I calculated the ionisation energy, mean nearest-neighbour distance and band gap of 9 films that contain arsenic with PBEsol, using GPAW 26.7.0, and the values are collected in the table below.

| crystal | crystal structure | film | ionisation energy (eV) | mean nearest-neighbour distance (Å) | band gap (eV) |
|---|---|---|---|---|---|
| GaAlAs2(11-20) | R3m | 6.0 Å | 5.211 | 2.453 | 0.205 |
| Ga2BiAs(11-20) | R3m | 8.5 Å | 4.452 | 2.532 | 0.546 |
| Ga4As3P(010) | Cm | 8.0 Å | 5.089 | 2.404 | 0.989 |
| Al2AsP(110) | – | 8 Å, P at the surface | 5.460 | 2.375 | 1.147 |
| Al5Sb3As2(11-20) | – | 11 Å, As at the surface | 5.259 | 2.531 | 1.228 |
| Zn3AsP5(001) | – | 14 Å, As at the surface | 4.784 | 2.240 | 1.318 |
| Ga2InAs3(11-20) | P3m1 | 4.1 Å | 5.231 | 2.447 | 1.538 |
| In3As2P(11-20) | P3m1 | 4.3 Å | 5.197 | 2.539 | 1.558 |
| GaAs(11-20) | wurtzite | 4.0 Å | 5.530 | 2.408 | 1.743 |

As far as I can tell, knowing the mean nearest-neighbour distance of a crystal in this set tells you little about its ionisation energy.